Computed volume per atom and transverse speed of sound of crystals that contain palladium

Calculations with UPET at the PET-OMat-S level supply the volume per atom and transverse speed of sound of the 15 crystals that contain palladium assembled in the table. Unlike the other entries, the mean atomic mass is taken from the formula rather than from the calculations.

```
crystal,structure,volume per atom (Å³),transverse speed of sound (km/s),mean atomic mass (u)
FePd,WC type,13.9,2.487,81
Zn2Al2Pd5Pt7,I-42m,15.0,1.899,130
Fe3NiPdPt,Pmm2,13.0,2.637,88
ZrPdGe,half-Heusler,19.6,2.568,90
Zr4Ni3PdSn4,P-43m,19.9,2.904,94
NiPdSi2,Pmmn,13.1,2.723,55
Zr4NiPd3Sn4,P-43m,21.2,2.710,101
CoPdPtW,Pmmm,14.3,2.572,136
SrLaPd4Ge4,P4/mmm,20.1,1.972,94
NiPdB2,Pmn2_1,9.4,2.565,47
PdRuSi2,P4/mmm,13.5,2.198,66
Fe3PdN,Pm-3m,11.6,2.182,58
Cr2Pd3Pt5,Pm,15.0,2.229,140
NiPdIrSi6,Imm2,14.9,1.879,58
NiPd2WSi2,P3m1,13.7,1.493,85
```

Across the table, the mean atomic mass and the transverse speed of sound appear largely unrelated. The transverse speed of sound spans the range from 1.493 km/s for NiPd2WSi2 to 2.904 km/s for Zr4Ni3PdSn4. A mean transverse speed of sound of 2.727 km/s is found for the 3 crystals that contain zirconium, whereas the others reach an average of 2.236 km/s.